Below are 8 iron-doped crystals. Their distance to the site's neighbours and change in volume per atom come from calculations with MACE-MPA-0 in MACE.

```
crystal,crystal structure,defect,mean distance to neighbours (Å),change in volume (%)
MgZnO2,P3m1,"Fe-doped, cell of 32 atoms",2.03,0.4
GaInN2,P3m1,"Fe-doped, cell of 36 atoms",2.07,0.5
Mg2PtSi,P6_3/mmc,"Fe-doped, cell of 32 atoms",2.31,-1.2
Al2Cu,antifluorite,"Fe-doped, cell of 24 atoms",2.43,-0.3
Cu3Pt,Cu3Au type,"Fe-doped, cell of 32 atoms",2.60,-0.7
MnB2,P6/mmm,"Fe-doped, cell of 24 atoms",2.21,-0.2
MgCu2O3,Pmmn,"Fe-doped, cell of 48 atoms",2.08,0.4
BN,wurtzite,"Fe-doped, cell of 72 atoms",1.81,2.5
```

There is a trend in the table. Crystals with a larger distance to the site's neighbours tend to have a smaller change in volume per atom. Fe-doped GaInN2 does not fit the trend when compared with Fe-doped MgZnO2. It has the larger distance to the site's neighbours of the two (2.07 Å and 2.03 Å). However, its change in volume per atom is larger (0.5 % and 0.4 %). In the table, the change in volume per atom ranges from -1.2 % for Fe-doped Mg2PtSi to 2.5 % for Fe-doped BN. So Fe-doped BN has the largest change in volume per atom and Fe-doped Mg2PtSi the smallest change in volume per atom.